### Computed band gaps for a set of crystals that contain potassium

The table holds band gaps for 8 crystals that contain potassium. The values come from HSE06 calculations run in VASP. Structures had been relaxed with PBEsol before these calculations. The formula alone determines the mean atomic mass given in the table.

```
crystal            mean atomic mass (u)  band gap (eV)
KAgH2O2 (Pm)                      30.16          2.644
KLiTe2 (P6_3/mmc)                 75.31          0.753
KHgAs (P6_3/mmc)                 104.87          0.000
CsKAg2O2 (Immm)                   69.96          2.926
KLiS2 (P6_3/mmc)                  27.54          1.964
RbKAl2F8 (Cmmm)                   27.54          9.440
KLiSe2 (P6_3/mmc)                 51.00          1.239
K3NaTe2O6 (P-3)                   40.96          4.800
```

The largest band gap in the table belongs to RbKAl2F8 (9.440 eV), the smallest to KHgAs (0.000 eV). Crystals with a higher mean atomic mass mostly have a smaller band gap. Compare K3NaTe2O6 with KLiS2: mean atomic mass 40.96 u against 27.54 u, band gap 4.800 eV against 1.964 eV. The mean atomic mass of K3NaTe2O6 is higher, yet its band gap is larger. In the series KLiS2 1.964 eV, KLiSe2 1.239 eV, KLiTe2 0.753 eV, the band gap decreases at every step down the group. Mean band gap: 1.319 eV for the 3 crystals that contain lithium, 3.962 eV for the rest.